Effective electron mass and band gap of crystals that contain aluminium

This table covers 14 crystals that contain aluminium. Its columns give the effective electron mass and band gap. The numbers come from PBE calculations run in CP2K 2026.2.

| crystal | structure | electron mass (mₑ) | band gap (eV) |
|---|---|---|---|
| LaTa2AlO8 | C2 | 0.904 | 3.440 |
| Al2BN3 | P6_3mc | 0.501 | 4.397 |
| MgHfAl2O6 | R32 | 0.481 | 3.840 |
| Ca2Al7GaO14 | P1 | 0.428 | 3.709 |
| Al2CS | P3m1 | 0.403 | 1.676 |
| AlHO2 | Pmn2_1 | 0.385 | 5.736 |
| Al2B3As5 | C2 | 0.357 | 1.022 |
| YAl2InO6 | R32 | 0.338 | 2.174 |
| Al2GaN3 | P6_3mc | 0.278 | 3.074 |
| Al4GaInN6 | Cm | 0.242 | 2.130 |
| Al7InP4N4 | Cm | 0.230 | 0.366 |
| AlGa4InN6 | Cm | 0.158 | 1.519 |
| AlGa2In3N6 | P1 | 0.100 | 0.780 |
| AlIn3As2P2 | Amm2 | 0.036 | 0.373 |

The effective electron mass is largest for LaTa2AlO8. Its value is 0.904 mₑ. The effective electron mass is smallest for AlIn3As2P2. Its value is 0.036 mₑ. The band gap and the effective electron mass tend to move together. Where the band gap is larger, the effective electron mass is usually larger too. A few crystals may not follow this. Take AlHO2 and LaTa2AlO8 as a counterexample. Their band gap values are 5.736 eV and 3.440 eV. Their effective electron mass values are 0.385 mₑ and 0.904 mₑ. So AlHO2 has the larger band gap, but its effective electron mass is smaller. The table contains 6 crystals that contain indium. For these, the mean effective electron mass comes to 0.184 mₑ. For all others it comes to 0.467 mₑ.